### Calculated electron affinity and band gap for single layers that contain selenium

The table lists 10 single layers that contain selenium. For each, it gives the electron affinity and band gap. All values were calculated with HSE06@PBE in GPAW. The geometries were not relaxed in this step. They had been relaxed with PBE before.

```
crystal,electron affinity (eV),band gap (eV)
Y2Se3,4.200,3.014
Ga3TeSe2,3.593,2.429
Pt3Se4S2,4.272,2.097
Ga3In3Te2Se4,4.073,2.004
PbSe,3.096,1.717
HfSe2,4.575,1.450
Bi5SbSe9,4.897,1.263
BiSbSeS2,4.996,1.118
BiSb3Se6,4.817,1.053
GaGeBiSe4,4.613,0.995
```

There is an inverse trend here. Where the band gap is larger, the electron affinity is mostly smaller. Not every pair fits. Y2Se3 has the larger band gap, 3.014 eV compared with 1.717 eV for PbSe. Its electron affinity, 4.200 eV, is larger than the 3.096 eV of PbSe. Y2Se3 has the largest band gap in the table, at 3.014 eV. GaGeBiSe4 has the smallest, at 0.995 eV.